### Comparing mean nearest-neighbour distance and density of states near the Fermi level in sheets that contain sulfur

The table below collects the mean nearest-neighbour distance and density of states near the Fermi level for 10 sheets that contain sulfur, computed with PBE+D3(BJ) in GPAW.

```
crystal                            form  mean nearest-neighbour distance (Å)  DOS within 0.2 eV of the Fermi level (states/eV per atom)
HfTeS                          4 layers                                 2.66                                                       0.22
PtTeS                          3 layers                                 2.56                                                       0.59
Ta2Nb2Se7S                 single layer                                 2.55                                                       0.59
Ta2SiS2              parallel, S over S                                 2.50                                                       0.34
MoSnSe2S2                      2 layers                                 2.48                                                       0.35
TaS2        parallel, S over a deeper S                                 2.47                                                       0.49
ZrVSe2S2                       2 layers                                 2.46                                                       0.48
VS2               turned 180°, S over V                                 2.35                                                       0.35
ZnAl2S4           turned 180°, S over S                                 2.28                                                       0.14
Cr2SeS2     parallel, S over a deeper S                                 2.25                                                       0.67
```

Of all the crystals here, HfTeS gives the largest mean nearest-neighbour distance, 2.66 Å, and Cr2SeS2 the smallest mean nearest-neighbour distance, 2.25 Å. As for density of states near the Fermi level and mean nearest-neighbour distance, I can't see a clear link between them in these numbers.